# Density, band gap and volume per atom across crystals that contain germanium

We worked through 8 crystals that contain germanium in VASP 6.6.1, computing the density, band gap and volume per atom of each with revPBE, and the results went into the table below.

| crystal | structure | density (g/cm³) | band gap (eV) | volume per atom (Å³) |
|---|---|---|---|---|
| SiGe | zinc blende | 3.7 | 0.684 | 22.464 |
| Sr2OsGeO6 | Fm-3m | 7.1 | 0.000 | 12.416 |
| SiGe | R-3m | 3.7 | 0.361 | 22.464 |
| SiGe | P3m1 | 3.7 | 0.196 | 22.449 |
| Pd2Ge | P6_3/mmc | 10.1 | 0.000 | 15.616 |
| Ni3IrSi2Ge2 | Pm | 8.5 | 0.000 | 13.835 |
| Si6GeC | Pm | 2.9 | 0.000 | 18.189 |
| Si3Ge | P2/m | 3.0 | 0.298 | 21.512 |

For SiGe (zinc blende) and SiGe (P3m1) the volume per atom was practically the same (22.464 Å³ and 22.449 Å³), while the band gap was not, with 0.684 eV for SiGe (zinc blende) and 0.196 eV for SiGe (P3m1). As a tendency rather than a strict rule, the crystals with the larger volumes per atom also had the larger band gaps. One exception was SiGe (P3m1) against Si3Ge. SiGe (P3m1) had the larger volume per atom (22.449 Å³ against 21.512 Å³), yet its band gap was smaller, 0.196 eV against 0.298 eV.

The band gaps we got from revPBE were likely smaller than measured ones, as is usual for revPBE.